Computed values for crystals that contain zinc: minimum direct gap and effective hole mass

Below are the minimum direct gap and effective hole mass of 12 crystals that contain zinc. None of these numbers comes from experiment. They were all calculated in CP2K at the PBEsol level. All structures had already been relaxed with r2SCAN. The calculations here used those structures.

```json
[
  {"crystal": "ZnSi2SnO6", "structure": "C2/c", "minimum direct gap (eV)": 3.3, "hole mass (mₑ)": 3.559},
  {"crystal": "Zn2SiSnO6", "structure": "R3", "minimum direct gap (eV)": 2.1, "hole mass (mₑ)": 2.635},
  {"crystal": "ScZn3InO6", "structure": "R3m", "minimum direct gap (eV)": 1.0, "hole mass (mₑ)": 1.476},
  {"crystal": "HfZn4SnO8", "structure": "P2/m", "minimum direct gap (eV)": 1.7, "hole mass (mₑ)": 0.841},
  {"crystal": "ZrZnN2", "structure": "P3m1", "minimum direct gap (eV)": 2.6, "hole mass (mₑ)": 0.450},
  {"crystal": "TiZnN2", "structure": "P3m1", "minimum direct gap (eV)": 1.3, "hole mass (mₑ)": 0.399},
  {"crystal": "Zn2CdS3", "structure": "Cmc2_1", "minimum direct gap (eV)": 1.6, "hole mass (mₑ)": 0.373},
  {"crystal": "Zn8Se3S5", "structure": "P3m1", "minimum direct gap (eV)": 1.3, "hole mass (mₑ)": 0.369},
  {"crystal": "MgZn2CdO4", "structure": "R3m", "minimum direct gap (eV)": 0.3, "hole mass (mₑ)": 0.317},
  {"crystal": "Zn3Te2S", "structure": "Cmc2_1", "minimum direct gap (eV)": 1.3, "hole mass (mₑ)": 0.278},
  {"crystal": "Zn2CdSe3", "structure": "Cmc2_1", "minimum direct gap (eV)": 0.8, "hole mass (mₑ)": 0.200},
  {"crystal": "Zn2CdTe3", "structure": "Cmc2_1", "minimum direct gap (eV)": 0.8, "hole mass (mₑ)": 0.177}
]
```

- The minimum direct gap and the effective hole mass tend to rise together in this table. A crystal with a larger minimum direct gap will most often have a larger effective hole mass. A few may break the pattern.
- The trend does not hold for every pair. Compare Zn2CdS3 with ScZn3InO6. The minimum direct gap of Zn2CdS3 is 1.6 eV, that of ScZn3InO6 is 1.0 eV. But the effective hole mass of Zn2CdS3 is smaller, at 0.373 mₑ against 1.476 mₑ.
- In the series Zn2CdS3 0.373 mₑ, Zn2CdSe3 0.200 mₑ, Zn2CdTe3 0.177 mₑ, one element moves down its group. With each step the effective hole mass gets smaller.
- In this table, 3 crystals contain tin. Their mean effective hole mass is 2.345 mₑ. The remaining crystals average 0.449 mₑ.
- Start with the extremes. ZnSi2SnO6 has the largest effective hole mass in the table, at 3.559 mₑ. Zn2CdTe3 has the smallest, at 0.177 mₑ.